The table below lists the effective electron mass and minimum direct gap of 9 crystals that contain magnesium, which I calculated with LDA in FLEUR MaX-R8.1. For the structures I relied on a prior relaxation with r2SCAN, a separate method from the one behind these numbers.

```json
[
  {"crystal": "MgCl2", "structure": "rutile", "electron mass (mₑ)": 0.35, "minimum direct gap (eV)": 4.3},
  {"crystal": "Mg2NCl", "structure": "R-3m", "electron mass (mₑ)": 0.24, "minimum direct gap (eV)": 2.4},
  {"crystal": "Mg4ZnCdO6", "structure": "P-3m1", "electron mass (mₑ)": 0.37, "minimum direct gap (eV)": 2.2},
  {"crystal": "Mg3P2", "structure": "P-3m1", "electron mass (mₑ)": 0.33, "minimum direct gap (eV)": 1.7},
  {"crystal": "MgZn4O5", "structure": "R-3m", "electron mass (mₑ)": 0.22, "minimum direct gap (eV)": 1.4},
  {"crystal": "Mg4ZnHgO6", "structure": "P-3m1", "electron mass (mₑ)": 0.41, "minimum direct gap (eV)": 1.2},
  {"crystal": "Mg4ZnSnO6", "structure": "P-3m1", "electron mass (mₑ)": 0.75, "minimum direct gap (eV)": 1.1},
  {"crystal": "CaMgBiF", "structure": "P4/nmm", "electron mass (mₑ)": 0.24, "minimum direct gap (eV)": 0.8},
  {"crystal": "MgHgS2", "structure": "R3m", "electron mass (mₑ)": 0.09, "minimum direct gap (eV)": 0.6}
]
```

If there is a connection between effective electron mass and minimum direct gap in these crystals, the table does not show it clearly. At one end of the range in effective electron mass stands Mg4ZnSnO6 with 0.75 mₑ, at the other MgHgS2 with 0.09 mₑ.

Keep in mind that some of these crystals exist only on paper, and calculations like these do not show which of them can be made.